Take 15 point defects in crystals that contain molybdenum. Their change in volume per atom, density of states near the Fermi level and distance to the site's neighbours, as listed below, were obtained from PBEsol calculations in VASP.

| crystal | crystal structure | defect | change in volume (%) | DOS within 0.4 eV of the Fermi level (states/eV per atom) | mean distance to neighbours (Å) |
|---|---|---|---|---|---|
| Al5CuWMo | P4/mmm | Mn-doped, cell of 32 atoms | −0.99 | 0.22 | 2.638 |
| NbRu2Mo | P4/mmm | V-doped, cell of 32 atoms | −0.90 | 1.07 | 2.727 |
| Mo2As3P | Cm | 5.56% Si | −0.42 | 0.34 | 2.719 |
| Zr3MoC4 | C2/m | 8.33% Sc | −0.40 | 0.32 | 2.289 |
| CrMoC2 | P6_3/mmc | 12.5% Co | −0.24 | 0.56 | 2.068 |
| TaWMo2P4 | Amm2 | 12.5% S | −0.08 | 0.46 | 2.452 |
| AlMoB | Cmcm | 10% Ga | −0.07 | 0.23 | 2.335 |
| Nb2MoSi6 | C222 | 25% Ta | −0.07 | 0.31 | 2.672 |
| TiMoN2 | P-3m1 | O-doped, cell of 36 atoms | 0.04 | 0.31 | 2.180 |
| WMo2 | CdI2 type | 25% Nb, +1.2% biaxial strain in the (0001) plane | 0.50 | 0.56 | 2.748 |
| Nb3Mo3N4 | P4mm | 12.5% C | 0.58 | 0.38 | 2.163 |
| W7Mo | P-4m2 | 3.57% Zr | 0.76 | 0.46 | 2.958 |
| Ta2WMoP4 | Cm | 12.5% As | 1.34 | 0.40 | 2.534 |
| ZrMoN2 | P-6 | 16.7% Pb | 2.22 | 0.36 | 2.411 |
| TiMo3C2N2 | P-3m1 | S-doped, cell of 32 atoms | 2.22 | 0.35 | 2.284 |

Sorting by density of states near the Fermi level does not sort the distance to the site's neighbours. The two look unrelated in this set of crystals.